## Results for films with (001) faces, surface energy and mean nearest-neighbour distance

The table below lists surface energy and mean nearest-neighbour distance for 10 films with (001) faces, all calculated with PET-OMAD-S+D3(BJ) in UPET 0.3.1.

```
crystal         crystal structure    film  surface energy (J/m²)  mean nearest-neighbour distance (Å)
WMo2Si6(001)                 C222   6.6 Å                  2.838                                 2.52
W2MoSi6(001)                 C222  13.2 Å                  2.808                                 2.48
Al2Fe(001)                 I4/mmm  12.7 Å                  1.971                                 2.44
Ir2SbAsS2(001)               P2_1   5.9 Å                  1.819                                 2.35
CoSi(001)                   P2_13  11.0 Å                  3.098                                 2.26
TiCu4S4(001)                I-42m  20.9 Å                  0.701                                 2.25
SrSnO3(001)                  Pnma   5.8 Å                  1.455                                 2.07
LiF(001)                rock salt   4.0 Å                  0.667                                 1.98
LaNbO4(001)                I4_1/a   8.6 Å                  0.705                                 1.95
ZrGeO4(001)                I4_1/a   5.3 Å                  1.415                                 1.83
```

Of all entries, CoSi(001) shows the highest surface energy, 3.098 J/m², and LiF(001) the lowest, 0.667 J/m². Crystals with a higher surface energy mostly have a larger mean nearest-neighbour distance as well, though not in every case. An exception shows up with CoSi(001), whose surface energy of 3.098 J/m² is higher than that of W2MoSi6(001) (2.808 J/m²). Its mean nearest-neighbour distance, 2.26 Å, is nonetheless smaller than the 2.48 Å of W2MoSi6(001).